The rows hold 7 crystals with the rock-salt structure. Their densities of states near the Fermi level are calculated values, obtained with HSE06 in VASP 6.6.1. The geometries come from an earlier relaxation with r2SCAN. Mean atomic mass comes from the formula alone, not from the calculations.

| crystal | mean atomic mass (u) | DOS within 0.2 eV of the Fermi level (states/eV per atom) |
|---|---|---|
| InTe | 121 | 0.438 |
| YSb | 105 | 0.091 |
| ZnTe | 96 | 0.374 |
| GaSb | 96 | 0.490 |
| BeTe | 68 | 0.218 |
| NbS | 62 | 0.780 |
| SiC | 20 | 0.070 |

The highest density of states near the Fermi level belongs to NbS (0.780 states/eV per atom), and the lowest density of states near the Fermi level to SiC (0.070 states/eV per atom). Across these rows, mean atomic mass and density of states near the Fermi level vary without a clear pattern.